# Table of electron affinity, ionisation energy and minimum direct gap for single layers

The table lists the electron affinity, ionisation energy and minimum direct gap of 7 single layers, calculated with vdW-DF-cx in SIESTA 5.4.2. The crystal structures had been relaxed with rev-vdW-DF2 beforehand.

\begin{tabular}{lrrr}
\hline
crystal & electron affinity (eV) & ionisation energy (eV) & minimum direct gap (eV) \\
\hline
MoO3 & 6.7 & 8.28 & 2.4 \\
Ge2PBr & 4.2 & 5.44 & 1.2 \\
WMoTe4 & 3.7 & 4.84 & 1.1 \\
AlTlBr4 & 3.6 & 6.30 & 3.2 \\
Sn2SeS & 3.4 & 4.48 & 1.1 \\
GeS & 3.4 & 5.02 & 1.8 \\
Ge2SeS & 3.3 & 4.69 & 1.4 \\
\hline
\end{tabular}

A higher ionisation energy generally goes with a larger minimum direct gap. Compare MoO3 with AlTlBr4: the ionisation energy is 8.28 eV and 6.30 eV, so MoO3 has the higher ionisation energy. The minimum direct gap of MoO3 (2.4 eV) is nevertheless smaller than that of AlTlBr4 (3.2 eV).